Crystals that contain carbon: Young's modulus and formation energy

The table lists Young's modulus and formation energy for 11 crystals that contain carbon. All values were calculated with PBE in SIESTA 5.4.2.

```
crystal	structure	Young's modulus (GPa)	formation energy (eV/atom)
ZrSn3C4	P-43m	156.63	0.5995
W3P2C	R32	358.92	-0.1445
TaC	P-62m	182.22	-0.1813
Li6CS	P-6m2	58.56	-0.3097
Ta3P2C	R32	270.10	-0.5439
TaC	rock salt	540.78	-0.6815
HfC	P6_3/mmc	191.88	-0.7407
HfNbC2	P4/mmm	483.05	-0.8225
Sc3SnC	Pm-3m	194.11	-0.8487
Hf2CN	P4/mmm	467.07	-1.5320
NaLiMgC2O6	R3	81.05	-1.9333
```

540.78 GPa for TaC (rock salt) is the highest Young's modulus listed. The lowest is 58.56 GPa, for Li6CS. No clear link between Young's modulus and formation energy appears here. Split the table into the 3 crystals that contain hafnium and the rest. The mean Young's modulus is 380.67 GPa in the first group and 230.30 GPa in the second.